Calculated formation energy, volume per atom, minimum direct gap and effective electron mass of crystals of three elements

The formation energy, volume per atom, minimum direct gap and effective electron mass given here for 11 crystals of three elements are results of PBEsol+D3 calculations run in GPAW.

| crystal | structure | formation energy (eV/atom) | volume per atom (Å³) | minimum direct gap (eV) | electron mass (mₑ) |
|---|---|---|---|---|---|
| CuSbI4 | P2/m | -0.50 | 32.880 | 0.509 | 0.2 |
| CsNa2Sb | Heusler | -0.41 | 31.062 | 0.912 | 0.3 |
| CsNa2As | Heusler | -0.33 | 27.701 | 0.654 | 0.1 |
| GaInSe2 | P-3m1 | -0.51 | 25.870 | 0.417 | 0.1 |
| Al2PBr | R3m | -0.25 | 25.026 | 0.764 | 0.4 |
| GaInS2 | P-3m1 | -0.65 | 23.007 | 1.000 | 0.2 |
| GaInS2 | R3m | -0.65 | 22.730 | 0.915 | 0.1 |
| Al2SeS | R3m | -0.78 | 22.448 | 2.339 | 0.4 |
| Ga3AsP2 | P3m1 | -0.36 | 21.049 | 1.218 | 0.1 |
| Al2CdS4 | spinel | -1.12 | 18.802 | 2.499 | 0.5 |
| GaIn3H12 | R-3m | 0.27 | 15.314 | 1.828 | 0.3 |

The minimum direct gap tends to fall as the volume per atom rises across the table. An exception appears when CsNa2Sb is compared with GaInSe2. With a volume per atom of 31.062 Å³ against 25.870 Å³, CsNa2Sb has the larger volume per atom, while its minimum direct gap (0.912 eV) is larger than that of GaInSe2 (0.417 eV). With a volume per atom of 22.730 Å³, GaInS2 (R3m) is close to Al2SeS at 22.448 Å³. The minimum direct gap of GaInS2 (R3m), 0.915 eV, differs clearly from the 2.339 eV of Al2SeS.